## Table of gap between filled and empty levels, distance to the site's neighbours and change in volume per atom for platinum-doped crystals that contain silicon

Using the unnamed code with r2SCAN, we computed gap between filled and empty levels, distance to the site's neighbours and change in volume per atom for 8 platinum-doped crystals that contain silicon. The values follow.

```
crystal   crystal structure                      defect  gap between filled and empty levels (eV)  mean distance to neighbours (Å)  change in volume (%)
Co3IrSi4                 R3  Pt-doped, cell of 32 atoms                                      0.00                            2.610                   0.3
BaSi2                  Pnma  Pt-doped, cell of 24 atoms                                      0.00                            2.502                  -0.9
SiC             zinc blende  Pt-doped, cell of 32 atoms                                      0.00                            2.059                   1.9
WSi2                 P6_222  Pt-doped, cell of 27 atoms                                      0.00                            2.639                   1.7
CdSiP2                I-42d  Pt-doped, cell of 40 atoms                                      0.64                            2.362                  -1.6
Si3N4                  P31c  Pt-doped, cell of 28 atoms                                      0.71                            1.998                   2.9
Ni2SiO4              spinel  Pt-doped, cell of 28 atoms                                      0.79                            2.226                   3.7
SiO2               P4_2/mnm  Pt-doped, cell of 48 atoms                                      3.48                            1.943                   2.5
```

A larger gap between filled and empty levels mostly goes with a smaller distance to the site's neighbours. An exception: Pt-doped CdSiP2 has the larger gap between filled and empty levels (0.64 eV against 0.00 eV for Pt-doped SiC) but a larger distance to the site's neighbours (2.362 Å against 2.059 Å).